The table covers 11 crystals of space group Pmm2. Its columns give the densities of states near the Fermi level, as calculated with PBEsol in GPAW 26.7.0. Structure relaxation was done earlier, with r2SCAN. The mean atomic mass depends only on the formula. The calculations do not affect it.

```
crystal	DOS within 0.2 eV of the Fermi level (states/eV per atom)	mean atomic mass (u)
SiC	0.1	20.0
ZrTiMo2Si4	0.6	55.4
NbWSiC	0.5	79.2
InBSbAs	0.4	80.6
RuPbBi2O6	0.2	82.2
Cu5AgSn2	0.2	82.9
Zn3Ag3Ge2	0.3	83.1
Ta2WSi4Ge	0.5	91.3
Cd2Ge2Te2SeS	0.0	92.0
ZrHfTa2Si4	0.5	93.0
In3Ag3Sn2	0.4	113.2
```

Of the crystals in the table, ZrTiMo2Si4 has the highest density of states near the Fermi level, at 0.6 states/eV per atom. Cd2Ge2Te2SeS has the lowest, at 0.0 states/eV per atom. These crystals show no clear trend in the mean atomic mass with the density of states near the Fermi level.